Band gaps computed for a set of crystals that contain scandium

Computed values of the band gaps are given for 13 crystals that contain scandium. We used revPBE within Quantum ESPRESSO. All structures had been relaxed with PBE before these calculations. The mean atomic mass column requires no calculation. The formula alone determines it.

```
crystal             band gap (eV)  mean atomic mass (u)
ScTaPb2O6 (Amm2)            2.981                  73.6
ScTaPb2O6 (Fm-3m)           2.685                  73.6
ScFePd (Imma)               0.000                  69.1
ScBiO3 (R3c)                3.188                  60.4
Ba2ScNbO6 (P4/mmm)          0.589                  50.9
Y2ScInN4 (I4/mmm)           0.528                  49.2
LaScO3 (P3m1)               3.543                  46.4
Sc4GaIn2N7 (Imm2)           1.187                  41.2
ScGa3O6 (Cm)                2.700                  35.0
ScVSi4 (F222)               0.000                  34.7
YSc3AlN5 (R3m)              0.201                  32.1
Sc2O3 (R-3c)                4.204                  27.6
ScAlO3 (R3c)                4.722                  24.0
```

- ScTaPb2O6 (Fm-3m) and ScGa3O6 nearly match in band gap (2.685 eV against 2.700 eV). In mean atomic mass they differ clearly (73.6 u against 35.0 u).
- The table gives no clear link between the band gap and the mean atomic mass.
- The 8 crystals that contain oxygen have a mean band gap of 3.077 eV. The remaining crystals average 0.383 eV.